**Results for crystals that contain silicon: Poisson's ratio, density and longitudinal speed of sound**

Calculations with SevenNet-0, carried out in SevenNet 0.13.0, gave the Poisson's ratio, density and longitudinal speed of sound of 16 crystals that contain silicon shown in the table.

| crystal | Poisson's ratio | density (g/cm³) | longitudinal speed of sound (km/s) |
|---|---|---|---|
| SiC (Imm2) | 0.25 | 3.2 | 9.2 |
| Mg2SiGeN4 (Pc) | 0.28 | 3.7 | 8.5 |
| MgSiO3 (C2/m) | 0.22 | 3.2 | 8.0 |
| Sc2TiSiO7 (Cm) | 0.32 | 3.3 | 7.9 |
| SiGeN2O (P2_1) | 0.21 | 3.6 | 7.2 |
| YScSiGeO7 (P1) | 0.33 | 4.0 | 7.0 |
| HfSiSn2O8 (Pmmm) | 0.31 | 6.9 | 7.0 |
| Ga2SiGeO7 (Cm) | 0.32 | 4.6 | 6.6 |
| HfSiGePbO8 (P-1) | 0.30 | 7.7 | 6.4 |
| HfCdSi2O7 (C2) | 0.33 | 5.5 | 6.3 |
| Ni3RuSi4 (Pm) | 0.38 | 6.4 | 6.0 |
| WSiC2 (P-4m2) | 0.41 | 8.5 | 5.9 |
| Zr3HfSi4 (Pm) | 0.32 | 6.6 | 5.7 |
| TiRu2MoSi2 (Pmc2_1) | 0.42 | 7.8 | 5.6 |
| HfCo2PtSi4 (Pm) | 0.38 | 9.0 | 4.9 |
| Si3SnO8 (C2) | -0.11 | 2.8 | 4.0 |

Of the crystals in the table, HfCo2PtSi4 had the highest density (9.0 g/cm³) and Si3SnO8 the lowest density (2.8 g/cm³). In most cases, a higher density was accompanied by a higher Poisson's ratio. The trend was broken by HfSiGePbO8 and YScSiGeO7: although the density was higher for HfSiGePbO8 (7.7 g/cm³) than for YScSiGeO7 (4.0 g/cm³), the Poisson's ratio of HfSiGePbO8 was lower, at 0.30 against 0.33. A further exception was found for HfSiSn2O8 and HfCdSi2O7. Although the density of HfSiSn2O8 was higher (6.9 g/cm³ vs. 5.5 g/cm³), its Poisson's ratio of 0.31 was lower than the 0.33 of HfCdSi2O7. A mean density of 7.1 g/cm³ was found for the 5 crystals that contain hafnium, against 4.6 g/cm³ for the others.